Table contents: change in volume per atom and distance to the site's neighbours of 12 point defects in crystals that contain ruthenium, from PBEsol calculations performed with Quantum ESPRESSO.

```
crystal    crystal structure                      defect  change in volume (%)  mean distance to neighbours (Å)
RuWO5                   Amm2                       20% F                 3.396                             2.10
RuO2                  rutile                      25% Bi                11.293                             2.20
YRu2Si2               I4/mmm  Ge-doped, cell of 25 atoms                 0.622                             2.44
LaRu2Si2              I4/mmm                      25% Sb                 5.707                             2.57
LaRu3Si2              P6/mmm                      25% Sb                 4.724                             2.58
IrRu3                   P3m1                    11.1% Pt                 0.203                             2.70
RuSi                   P2_13  Al-doped, cell of 32 atoms                 0.311                             2.71
Al2CoRu                 R-3m  Zn-doped, cell of 32 atoms                 1.264                             2.72
Al7Cu2Ru5             P4/mmm                    14.3% Ge                 0.534                             2.74
Ru                       hcp   Y-doped, cell of 36 atoms                 1.961                             2.76
Ta2NbRu3              P4/mmm  Sn-doped, cell of 24 atoms                -0.224                             2.93
ScRu2               P6_3/mmc                      25% Ti                -1.600                             3.01
```

The change in volume per atom ranges from -1.600 % for ScRu2 with 25% Ti to 11.293 % for RuO2 with 25% Bi. In most cases the distance to the site's neighbours is smaller where the change in volume per atom is larger. For Y-doped Ru and IrRu3 with 11.1% Pt the trend does not hold: Y-doped Ru has the larger change in volume per atom (1.961 %, 0.203 % for IrRu3 with 11.1% Pt), and its distance to the site's neighbours of 2.76 Å is larger than the 2.70 Å of IrRu3 with 11.1% Pt.